## Calculated formation energy, lattice parameter a and band gap of crystals of space group P-4m2 that contain arsenic

Calculations with LDA in GPAW have now been completed for 10 crystals of space group P-4m2 that contain arsenic, and the table presents the resulting formation energy, lattice parameter a and band gap. The mean atomic mass is given by the composition and is therefore independent of the calculations reported here.

| crystal | mean atomic mass (u) | formation energy (eV/atom) | a (Å) | band gap (eV) |
|---|---|---|---|---|
| Cu3AuAs2 | 90 | 0.1006 | 3.8266 | 0.0 |
| Cu3PtAs2 | 89 | -0.0339 | 3.8216 | 0.0 |
| Ga3InAs4 | 78 | -0.2757 | 4.0462 | 0.2 |
| Cu3PdAs2 | 74 | -0.0644 | 3.7651 | 0.0 |
| Al3CuAs2Te2 | 69 | -0.3785 | 4.0804 | 0.7 |
| NiCu3As2 | 67 | -0.0698 | 3.6963 | 0.0 |
| GaBAs2 | 58 | 0.0185 | 3.6234 | 0.3 |
| Al3CuAs2Se2 | 57 | -0.5344 | 3.9406 | 1.0 |
| Na2MgZnAs2 | 48 | -0.5366 | 4.1642 | 0.6 |
| Al3CuAs2S2 | 45 | -0.6685 | 3.8547 | 1.2 |

A larger band gap is, for the most part, accompanied by a lower formation energy. The comparison of GaBAs2 with NiCu3As2 runs against this tendency. Although the band gap of GaBAs2 is larger, at 0.3 eV compared with 0.0 eV, its formation energy of 0.0185 eV/atom is higher than the -0.0698 eV/atom of NiCu3As2. The series Al3CuAs2S2 1.2 eV, Al3CuAs2Se2 1.0 eV, Al3CuAs2Te2 0.7 eV differs only in one element, taken from successive rows of the same group. Its band gap falls throughout. Taking separately the 3 crystals that contain aluminium, one obtains a mean band gap of 1.0 eV. The other crystals give a mean of 0.2 eV.

The present calculations do not address whether all of these crystals can be made. Certain of them exist only on paper.